### Density, volume per atom and formation energy across crystals of two elements

For 9 crystals of two elements, we calculated the density, volume per atom and formation energy with MACE-MPA-0 in MACE 0.3.16, and the results are gathered in the table below. The mean atomic mass follows from the formula and does not depend on the calculations.

```
crystal	mean atomic mass (u)	density (g/cm³)	volume per atom (Å³)	formation energy (eV/atom)
Ru2C3 (P6_3/mmc)	47.6	8.465	9.3	0.60
Zr3Sn (Pm-3n)	98.1	7.437	21.9	-0.39
LiO (zinc blende)	11.5	1.735	11.0	-1.00
TaS2 (Pnnm)	81.7	6.782	20.0	-0.88
CoRh (P4/mmm)	80.9	10.559	12.7	0.05
Al5Ni (Amm2)	32.3	3.592	14.9	-0.11
MgS (rock salt)	28.2	2.640	17.7	-1.43
Nb5Si3 (P6_3/mcm)	68.6	6.970	16.3	-0.61
InTl (Imma)	159.6	9.029	29.4	0.01
```

Crystals with a higher density mostly have a higher formation energy as well, although this is a tendency rather than a strict rule. Compare Nb5Si3 with Al5Ni. Although the density of Nb5Si3 (6.970 g/cm³) is higher than that of Al5Ni (3.592 g/cm³), the formation energy of Nb5Si3 (-0.61 eV/atom) is lower than that of Al5Ni (-0.11 eV/atom). Ru2C3 has the highest formation energy of the table, 0.60 eV/atom. At the other end is MgS, with -1.43 eV/atom.